This table holds calculated minimum direct gaps for 15 crystals that contain tellurium. I ran the calculations in VASP at the optB86b-vdW level. All calculations start from structures that I relaxed earlier with PBE+D3(BJ). I did not calculate the mean atomic mass. It follows directly from the formula of each crystal.

| crystal | structure | minimum direct gap (eV) | mean atomic mass (u) |
|---|---|---|---|
| Bi2Te3 | R-3m | 0.22 | 160.2 |
| Ga8Te3Se3S2 | Cm | 0.59 | 77.6 |
| Ga4Te2SeS | P3m1 | 0.47 | 80.6 |
| Al4Te2SeS | P3m1 | 1.35 | 59.3 |
| InTe | P-6m2 | 0.16 | 121.2 |
| Bi3Te2Se | P3m1 | 0.21 | 160.2 |
| Mo2TeS3 | Pmn2_1 | 1.12 | 69.3 |
| Sb2Te3 | Pnma | 0.42 | 125.3 |
| Ga2TeSe | R3m | 0.25 | 86.5 |
| Ga2TeSe | P-3m1 | 0.34 | 86.5 |
| PbBi4Te7 | P-3m1 | 0.32 | 161.4 |
| GaInTeSe | Cm | 0.23 | 97.8 |
| BiSbTeSe2 | C2/m | 0.24 | 123.3 |
| Mo4Te3Se5 | P3m1 | 0.93 | 96.8 |
| GaIn3TeSe3 | Cm | 0.23 | 97.3 |

The mean atomic mass and the minimum direct gap tend to move in opposite directions, with some exceptions. The tendency does not hold for PbBi4Te7 and InTe. The mean atomic mass of PbBi4Te7 is higher (161.4 u against 121.2 u), but its minimum direct gap (0.32 eV) is larger than that of InTe (0.16 eV). A similar mean atomic mass does not mean a similar minimum direct gap here: GaInTeSe (97.8 u) and Mo4Te3Se5 (96.8 u) have a minimum direct gap of 0.23 eV and 0.93 eV.